**On the density of states near the Fermi level and surface energy of films that contain lithium**

Here we turn to 8 films that contain lithium. Their density of states near the Fermi level and surface energy, as listed in the table, come from calculations with LDA performed in Quantum ESPRESSO.

| crystal | crystal structure | film | DOS within 0.2 eV of the Fermi level (states/eV per atom) | surface energy (J/m²) |
|---|---|---|---|---|
| LiZrSiP(100) | P4/nmm | 5.3 Å | 0.72 | 2.208 |
| LiMg2Sn(010) | Cm | 6.5 Å | 0.52 | 0.734 |
| LiFeS2(10-10) | P-3m1 | 5.8 Å | 0.41 | 0.548 |
| LiCd(311) | Fd-3m | 7.8 Å | 0.37 | 0.946 |
| Li3AlMo2O6(100) | C2/m | 9.0 Å | 0.34 | 2.656 |
| LiHg3(0001) | P6_3/mmc | 9.4 Å | 0.33 | 0.619 |
| Li2CuO2(010) | Immm | 7.2 Å | 0.21 | 0.779 |
| LiInO(110) | P4/mmm | 4.1 Å | 0.19 | 0.684 |

The highest density of states near the Fermi level in the table, 0.72 states/eV per atom, belongs to LiZrSiP(100), whereas LiInO(110) has the lowest, 0.19 states/eV per atom. Ordering the crystals by density of states near the Fermi level does not bring any clear order into their values of surface energy. A mean density of states near the Fermi level of 0.25 states/eV per atom holds for the 3 crystals that contain oxygen, and one of 0.47 states/eV per atom for all other entries.